# Computed volume per atom, lattice parameter c and minimum optical phonon frequency of crystals with the wurtzite structure

Below are 9 crystals with the wurtzite structure with their volume per atom, lattice parameter c and minimum optical phonon frequency. The values were calculated with SevenNet-l3i5, using SevenNet.

```
crystal  volume per atom (Å³)  c (Å)  min. optical phonon at Γ (cm⁻¹)
MgO                      12.2  5.105                              184
InP                      26.5  6.887                               70
GaAs                     23.8  6.656                               64
CdO                      17.1  5.820                               58
InAs                     29.5  7.125                               49
GaSb                     29.8  7.184                               43
CdS                      26.2  6.862                               40
InSb                     36.6  7.686                               26
HgTe                     37.0  7.726                               21
```

The minimum optical phonon frequency ranges from 21 cm⁻¹ for HgTe to 184 cm⁻¹ for MgO. The minimum optical phonon frequency and the lattice parameter c mostly run opposite: where the minimum optical phonon frequency is higher, the lattice parameter c tends to be smaller. InP and CdO go against this. The minimum optical phonon frequency of InP is higher (70 cm⁻¹ against 58 cm⁻¹), but its lattice parameter c is larger (6.887 Å against 5.820 Å). The minimum optical phonon frequency decreases step by step along InP 70 cm⁻¹, InAs 49 cm⁻¹, InSb 26 cm⁻¹, where only one element moves down a group.